## Maximum atomic spin moments of crystals of space group P-62m

For 12 crystals of space group P-62m, we calculated the maximum atomic spin moments with PBE, using VASP 6.6.1. The results are collected in the table below. The geometries used here come from an earlier relaxation with PBEsol. The mean atomic mass is not a result of the calculations. It follows directly from the formula.

```
crystal     max. spin moment of an atom (μB)  mean atomic mass (u)
Mn2NiAuSb2                             3.747                101.51
Mn2NiPtSb2                             3.545                101.19
MnRuAs                                 3.531                 76.98
Mn2NiPdSb2                             3.525                 86.42
V3Sb2Se3                               1.265                 79.16
V3As2Se3                               1.174                 67.45
FeMoB                                  1.161                 54.20
V3P2Se3                                0.824                 56.46
ZrHfAl2Fe2                             0.689                 72.56
PdRuSi                                 0.285                 78.52
CoMoB                                  0.191                 55.23
TiCoGe                                 0.147                 59.81
```

Of all entries, Mn2NiAuSb2 has the largest maximum atomic spin moment (3.747 μB), while TiCoGe has the smallest (0.147 μB). As a rule, the maximum atomic spin moment tends to be larger where the mean atomic mass is higher. An example that does not fit is PdRuSi, whose mean atomic mass (78.52 u) is higher than that of V3As2Se3 (67.45 u), although its maximum atomic spin moment (0.285 μB) is smaller than that of V3As2Se3 (1.174 μB). The series V3P2Se3 0.824 μB, V3As2Se3 1.174 μB, V3Sb2Se3 1.265 μB replaces one element by the next heavier member of its group, and the maximum atomic spin moment grows each time. Splitting the table helps here: 4 crystals contain manganese, with a mean maximum atomic spin moment of 3.587 μB, while the other crystals average 0.717 μB.